Calculated elastic constant C12, density, maximum zone-centre phonon frequency without LO shift and elastic constant C11 of 10 crystals that contain platinum. Method SevenNet-0, program SevenNet.

```
crystal              C12 (GPa)  density (g/cm³)  max. phonon at Γ, no LO shift (cm⁻¹)  C11 (GPa)
Mn2Fe2Co3Pt7 (P4mm)         64            15.21                                   259      109.8
Co2PtSi6 (I4/mmm)          111             6.40                                   386      165.0
CoPtAsI (P3m1)             111             9.64                                   264      124.7
CuPtO2 (R-3m)              113            10.94                                   754      165.5
Co2Cu4PtRu (P4mm)          121            11.19                                   251      264.3
Al4AgPtRu2 (R-3m)          151             8.90                                   281      220.4
Co3Cu4Pt (P3m1)            172            10.68                                   247      263.6
Cu5Pt3 (P-6m2)             180            13.23                                   257      211.6
MnFePt6 (P4/mmm)           191            17.78                                   174      260.1
Fe2Co3Pt3 (R-3m)           231            13.91                                   237      317.3
```

Elastic constant C11 ranges from 109.8 GPa for Mn2Fe2Co3Pt7 to 317.3 GPa for Fe2Co3Pt3. Elastic constant C12 and elastic constant C11 tend to rise together in this table. Against the trend, Cu5Pt3 has a higher elastic constant C12 than Co2Cu4PtRu, 180 GPa against 121 GPa, while its elastic constant C11 of 211.6 GPa is lower than the 264.3 GPa of Co2Cu4PtRu.